The table lists change in volume per atom and distance to the site's neighbours for 7 point defects in crystals that contain antimony, calculated with PBE in VASP.

| crystal | crystal structure | defect | change in volume (%) | mean distance to neighbours (Å) |
|---|---|---|---|---|
| In3SbAsN | P3m1 | Si-doped, cell of 24 atoms | -1.06 | 2.548 |
| Ga2SbP | P-4m2 | Si-doped, cell of 32 atoms | 0.14 | 2.446 |
| SrHfSb4 | Aem2 | W-doped, cell of 24 atoms | 0.26 | 3.030 |
| AlGa2Sb3 | Cm | 8.33% Te | 1.67 | 2.809 |
| Na3SbO4 | P2/c | 12.5% N | 2.43 | 2.041 |
| GaIn4Sb5 | R3m | 20% Te | 3.92 | 2.975 |
| Ga6Sb2As3P | Pmm2 | 16.7% Sn | 6.11 | 2.753 |

- In change in volume per atom, the table spans from Si-doped In3SbAsN, at -1.06 %, up to Ga6Sb2As3P with 16.7% Sn, at 6.11 %.
- The distance to the site's neighbours and the change in volume per atom vary largely independently of one another across the table.
- Of the crystals in the table, 4 contain gallium. Their mean change in volume per atom is 2.96 %, against 0.54 % for the others.